Below are 9 point defects in crystals that contain silicon with their maximum gap near the Fermi level, outward shift of the neighbours and maximum shift of a host atom, as calculated in Quantum ESPRESSO with LDA.

\begin{tabular}{lrrrrr}
\hline
crystal & crystal structure & defect & max. gap near the Fermi level (eV) & mean outward shift of neighbours (Å) & max. shift of a host atom (Å) \\
\hline
SiO2 & P4\_12\_12 & O vacancy, cell of 23 atoms & 5.454 & -0.27 & 1.0 \\
Ge2SiN4 & Pm & Si vacancy (site 2 of 2), cell of 27 atoms & 2.548 & 0.40 & 0.9 \\
ZrSi5N8 & I-4 & Zr-on-Si antisite (site 1 of 2), cell of 28 atoms & 2.350 & 0.26 & 0.4 \\
Si3GeO8 & C2 & O vacancy (site 2 of 4), cell of 23 atoms & 5.147 & -0.28 & 0.4 \\
Na4SiGeO6 & Cm & O vacancy (site 3 of 8), cell of 23 atoms & 3.429 & -0.28 & 0.4 \\
SnSiO4 & Cmmm & Si vacancy, cell of 23 atoms & 2.487 & 0.20 & 0.3 \\
Si2GeN4 & P2\_1/m & N vacancy (site 2 of 4), cell of 27 atoms & 1.238 & -0.11 & 0.3 \\
Si3N4 & P31c & N vacancy (site 3 of 4), cell of 27 atoms & 1.355 & -0.08 & 0.2 \\
SiC & P6\_3mc & C vacancy (site 2 of 2), cell of 31 atoms & 0.645 & 0.00 & 0.1 \\
\hline
\end{tabular}

In terms of maximum gap near the Fermi level, the C vacancy in SiC sits at the low end with 0.645 eV and the O vacancy in SiO2 at the high end with 5.454 eV. There is a rough trend that the maximum gap near the Fermi level is larger where the maximum shift of a host atom is larger. The Si vacancy in Ge2SiN4 and the O vacancy in Si3GeO8 go the other way. Although the maximum shift of a host atom of the Si vacancy in Ge2SiN4 (0.9 Å) is larger than that of the O vacancy in Si3GeO8 (0.4 Å), the maximum gap near the Fermi level of the Si vacancy in Ge2SiN4 (2.548 eV) is smaller than that of the O vacancy in Si3GeO8 (5.147 eV).